# Crystals that contain scandium: mean nearest-neighbour distance and band gap

Below are the mean nearest-neighbour distance and band gap of 12 crystals that contain scandium. All values were calculated at the PBE level with the unnamed plane-wave code.

<table>
<tr><th>crystal</th><th>structure</th><th>mean nearest-neighbour distance (Å)</th><th>band gap (eV)</th></tr>
<tr><td>ScAlMgO4</td><td>R3m</td><td>1.945</td><td>4.23</td></tr>
<tr><td>YScAl2O6</td><td>P4/mmm</td><td>1.984</td><td>1.79</td></tr>
<tr><td>ScN</td><td>P6_3/mmc</td><td>2.151</td><td>0.46</td></tr>
<tr><td>ScAlIn2N4</td><td>C2</td><td>2.186</td><td>1.50</td></tr>
<tr><td>YScAlBiO6</td><td>R3</td><td>2.050</td><td>2.65</td></tr>
<tr><td>Y2ScGaN4</td><td>R-3m</td><td>2.302</td><td>0.63</td></tr>
<tr><td>NaScInHg</td><td>P4/nmm</td><td>3.083</td><td>0.00</td></tr>
<tr><td>ScBP2</td><td>Cm</td><td>2.135</td><td>0.00</td></tr>
<tr><td>ScHg2SbO6</td><td>Fm-3m</td><td>2.164</td><td>0.00</td></tr>
<tr><td>YSc2N3</td><td>P-3m1</td><td>2.309</td><td>0.00</td></tr>
<tr><td>ScZn2Ge</td><td>P4/mmm</td><td>2.811</td><td>0.00</td></tr>
<tr><td>ScCdSi</td><td>P-6m2</td><td>2.736</td><td>0.00</td></tr>
</table>

The band gap and the mean nearest-neighbour distance broadly move in opposite directions. Crystals with a larger band gap mostly have a smaller mean nearest-neighbour distance. This does not hold for Y2ScGaN4 and ScBP2. Although the band gap of Y2ScGaN4 is larger (0.63 eV compared with 0.00 eV), its mean nearest-neighbour distance is larger (2.302 Å compared with 2.135 Å). The largest mean nearest-neighbour distance in the table belongs to NaScInHg (3.083 Å), and the smallest to ScAlMgO4 (1.945 Å).